### Crystals of space group P-4m2 compared by lattice parameter c and elastic constant C11

Take 7 crystals of space group P-4m2. Their lattice parameter c and elastic constant C11, as listed below, were obtained from rev-vdW-DF2 calculations in CP2K 2026.2.

```
crystal  c (Å)  C11 (GPa)
SiC3      4.10     638.97
GeC3      4.25     555.86
SnC3      4.66     379.89
GaInN2    4.85     257.26
Zn2SeS    5.57     111.37
Cd2SeS    6.05      75.86
Hg2SeS    6.13      69.91
```

SiC3 has the highest elastic constant C11 here, 638.97 GPa. Hg2SeS has the lowest, 69.91 GPa. Rank by lattice parameter c, then rank by elastic constant C11. The two rankings are mirror images of each other. Take this series: Zn2SeS 111.37 GPa, Cd2SeS 75.86 GPa, Hg2SeS 69.91 GPa. One element steps down its group. With each step the elastic constant C11 decreases. Look at the 3 crystals that contain carbon. On average their elastic constant C11 is 524.91 GPa. For the rest it is 128.60 GPa.